For 12 films that contain cobalt the table gives work function and maximum atomic spin moment, each value calculated at the PBEsol level with GPAW 26.7.0.

<table>
<tr><th>crystal</th><th>crystal structure</th><th>film</th><th>work function (eV)</th><th>max. spin moment of an atom (μB)</th></tr>
<tr><td>Hf2Fe3Co5(110)</td><td>–</td><td>10 Å, Hf at the surface</td><td>3.73</td><td>2.740</td></tr>
<tr><td>FeCoB(010)</td><td>Ima2</td><td>5.0 Å</td><td>3.98</td><td>2.514</td></tr>
<tr><td>CaCoNiP2(100)</td><td>I-4m2</td><td>7.7 Å</td><td>3.98</td><td>0.000</td></tr>
<tr><td>InCo2Sb(100)</td><td>P2_1</td><td>4.9 Å</td><td>4.38</td><td>1.260</td></tr>
<tr><td>MnFeCoNi(110)</td><td>Pmm2</td><td>4.0 Å</td><td>4.67</td><td>3.455</td></tr>
<tr><td>Fe2CoPd(001)</td><td>Cmcm</td><td>4.0 Å</td><td>4.80</td><td>2.984</td></tr>
<tr><td>Co10B3P2(101)</td><td>–</td><td>8 Å, P at the surface</td><td>4.90</td><td>1.128</td></tr>
<tr><td>MnCo2Si(110)</td><td>Heusler</td><td>7.9 Å</td><td>4.92</td><td>3.244</td></tr>
<tr><td>Fe2CoRh(110)</td><td>P4/mmm</td><td>8.2 Å</td><td>4.92</td><td>2.990</td></tr>
<tr><td>CoCu3(110)</td><td>Pmmm</td><td>6.1 Å</td><td>4.96</td><td>1.537</td></tr>
<tr><td>Co3Mo(0001)</td><td>P6_3/mmc</td><td>6.0 Å</td><td>5.12</td><td>0.782</td></tr>
<tr><td>CoCu(111)</td><td>–</td><td>8 Å, Co at the surface</td><td>5.32</td><td>1.690</td></tr>
</table>

As far as this table goes, the maximum atomic spin moment and the work function have no clear connection.